For 8 crystals of the Cu3Au type that contain gold, the table gives the elastic constant C12, elastic constant C11 and volume per atom as calculated with PET-OMAD-S in UPET 0.3.1.

| crystal | C12 (GPa) | C11 (GPa) | volume per atom (Å³) |
|---|---|---|---|
| Li3Au | 26.0 | 41.56 | 15.336 |
| Au3As | 126.8 | 133.34 | 17.406 |
| ZnAu3 | 139.2 | 174.96 | 16.128 |
| AuSn3 | 64.5 | 60.64 | 23.669 |
| AlAu3 | 136.5 | 159.96 | 16.437 |
| AuPd3 | 158.9 | 201.14 | 15.122 |
| Zn3Au | 111.6 | 141.06 | 14.521 |
| GaAu3 | 143.8 | 138.69 | 16.702 |

At the top of the range for elastic constant C12 stands AuPd3 with 158.9 GPa. At the bottom stands Li3Au with 26.0 GPa. In most cases, a higher elastic constant C11 goes together with a higher elastic constant C12. One departure is seen for AlAu3, whose elastic constant C11 of 159.96 GPa is higher than the 138.69 GPa of GaAu3, while its elastic constant C12 of 136.5 GPa is lower than the 143.8 GPa of GaAu3.